The values below are maximum atomic spin moment and work function of 8 films that contain iron, computed with PBEsol as implemented in GPAW.

```json
[
  {"crystal": "VFe(110)", "crystal structure": "CsCl type", "film": "12.0 Å", "max. spin moment of an atom (μB)": 0.877, "work function (eV)": 4.562},
  {"crystal": "Fe3Ni2(001)", "crystal structure": "Immm", "film": "19.7 Å", "max. spin moment of an atom (μB)": 2.592, "work function (eV)": 4.580},
  {"crystal": "InFeCo2(110)", "crystal structure": "Heusler", "film": "6.2 Å", "max. spin moment of an atom (μB)": 2.766, "work function (eV)": 4.654},
  {"crystal": "FeCo(001)", "crystal structure": "Imma", "film": "4.0 Å", "max. spin moment of an atom (μB)": 2.773, "work function (eV)": 4.907},
  {"crystal": "Fe2Ni(001)", "crystal structure": "Cmcm", "film": "8.5 Å", "max. spin moment of an atom (μB)": 2.871, "work function (eV)": 4.519},
  {"crystal": "FePt(110)", "crystal structure": "–", "film": "11 Å, Fe at the surface", "max. spin moment of an atom (μB)": 3.013, "work function (eV)": 5.025},
  {"crystal": "FePd3(111)", "crystal structure": "Cu3Au type", "film": "4.4 Å", "max. spin moment of an atom (μB)": 3.233, "work function (eV)": 5.137},
  {"crystal": "MnFe2Ni3(110)", "crystal structure": "Pmmm", "film": "6.1 Å", "max. spin moment of an atom (μB)": 3.413, "work function (eV)": 4.941}
]
```

The maximum atomic spin moment generally follows the work function: a larger work function mostly comes with a larger maximum atomic spin moment. Against this tendency, Fe3Ni2(001) combines a larger work function than Fe2Ni(001) (4.580 eV against 4.519 eV) with a maximum atomic spin moment that is smaller (2.592 μB against 2.871 μB). With 4.562 eV and 4.580 eV, the work function of VFe(110) and Fe3Ni2(001) is almost equal. Their maximum atomic spin moment differs clearly, 0.877 μB for VFe(110) and 2.592 μB for Fe3Ni2(001). The largest maximum atomic spin moment in the table belongs to MnFe2Ni3(110) (3.413 μB), the smallest to VFe(110) (0.877 μB).